Table of band gap, shear modulus and bulk modulus for crystals of four elements

I ran PBE calculations in the unnamed plane-wave code for 8 crystals of four elements, and the table gives their band gap, shear modulus and bulk modulus.

| crystal | structure | band gap (eV) | shear modulus (GPa) | bulk modulus (GPa) |
|---|---|---|---|---|
| ZrNbCN | P4mm | 0.000 | 159.29 | 258.2 |
| TaNbCoRu5 | Immm | 0.000 | 124.05 | 266.5 |
| NbMo3C2N2 | P3m1 | 0.000 | 219.67 | 329.6 |
| TiNbSi2Ge2 | F222 | 0.000 | 105.98 | 141.1 |
| AlGaBAs3 | P3m1 | 0.157 | 48.54 | 75.0 |
| HfNbCrN3 | P3m1 | 0.177 | 97.67 | 228.1 |
| LaTi2AgO6 | P4/mmm | 1.852 | 79.73 | 183.6 |
| Al3GaIn2N6 | P1 | 1.868 | 91.77 | 164.7 |

Crystals that contain niobium (5 of them) average 0.035 eV in band gap, while the others average 1.292 eV. Crystals with a larger band gap mostly have a lower shear modulus. The tendency does not hold for Al3GaIn2N6 and AlGaBAs3. With 1.868 eV against 0.157 eV, Al3GaIn2N6 has the larger band gap, but its shear modulus, 91.77 GPa, is higher than that of AlGaBAs3, 48.54 GPa.